### Crystals that contain carbon and their calculated volume per atom and density

The following table gives volume per atom and density for 9 crystals that contain carbon. The values were obtained from PBE calculations performed with VASP.

| crystal | volume per atom (Å³) | density (g/cm³) |
|---|---|---|
| ZnC (P2_13) | 10.7 | 6.00 |
| WB4C (F-43m) | 7.7 | 8.64 |
| Li3GaC (P6_3/mmc) | 14.2 | 2.40 |
| Sr2C (R-3m) | 32.9 | 3.15 |
| HfNb2CN2 (Cmmm) | 12.7 | 8.83 |
| TaC (rock salt) | 11.2 | 14.25 |
| P3C (P6_3/mmc) | 25.9 | 1.68 |
| Nb3C5 (P4/mmm) | 11.4 | 6.18 |
| KC (P6/mmm) | 24.3 | 1.75 |

Density and volume per atom broadly run against each other in this set, with a higher density usually matched by a smaller volume per atom. HfNb2CN2 and ZnC run against this tendency. The density of HfNb2CN2 is higher (8.83 g/cm³ against 6.00 g/cm³), yet its volume per atom is larger (12.7 Å³ against 10.7 Å³).

The atoms of HfNb2CN2 are heavier on average than those of ZnC, at 67.39 u against 38.70 u. This accounts for the greater density of HfNb2CN2, even though each of its atoms occupies more volume. The highest density in the table belongs to TaC (14.25 g/cm³). The lowest belongs to P3C (1.68 g/cm³). PBE usually gives volumes slightly larger than measured ones, and therefore densities that are slightly too low.